### Crystals of space group P4_2nm: formation energy and maximum atomic spin moment

Listed: formation energy and maximum atomic spin moment of 14 crystals of space group P4_2nm, computed with PBE+U in VASP. The mean atomic mass is given by the chemical formula alone and was not calculated.

\begin{tabular}{lrrr}
\hline
crystal & mean atomic mass (u) & formation energy (eV/atom) & max. spin moment of an atom (μB) \\
\hline
Na2Zn2Ni4O7 & 34.90 & -1.31 & 1.75 \\
LiMnPdF6 & 31.37 & -2.42 & 4.59 \\
VCrBiO6 & 45.32 & -2.00 & 2.89 \\
CoNiAgF6 & 37.72 & -2.01 & 2.92 \\
VAgF6 & 34.10 & -2.49 & 0.00 \\
CrCuAgF6 & 37.49 & -2.19 & 2.94 \\
NaMnCoF6 & 27.87 & -2.69 & 3.88 \\
GaTlFeF6 & 49.33 & -2.56 & 3.79 \\
CrFeTeO6 & 36.83 & -1.83 & 4.32 \\
NaFeRhF6 & 32.86 & -2.40 & 3.79 \\
MnCuAgF6 & 37.82 & -2.10 & 4.37 \\
CrCoSbO6 & 36.52 & -1.75 & 3.10 \\
LiCoRhF6 & 31.42 & -2.36 & 2.79 \\
NaVPtF6 & 42.56 & -2.42 & 1.84 \\
\hline
\end{tabular}

Of all entries, Na2Zn2Ni4O7 has the highest formation energy (-1.31 eV/atom) and NaMnCoF6 the lowest (-2.69 eV/atom). Knowing the mean atomic mass of a crystal here says little about its formation energy. Averaged over the 10 crystals that contain fluorine, the formation energy is -2.36 eV/atom. Over the remaining crystals it is -1.72 eV/atom.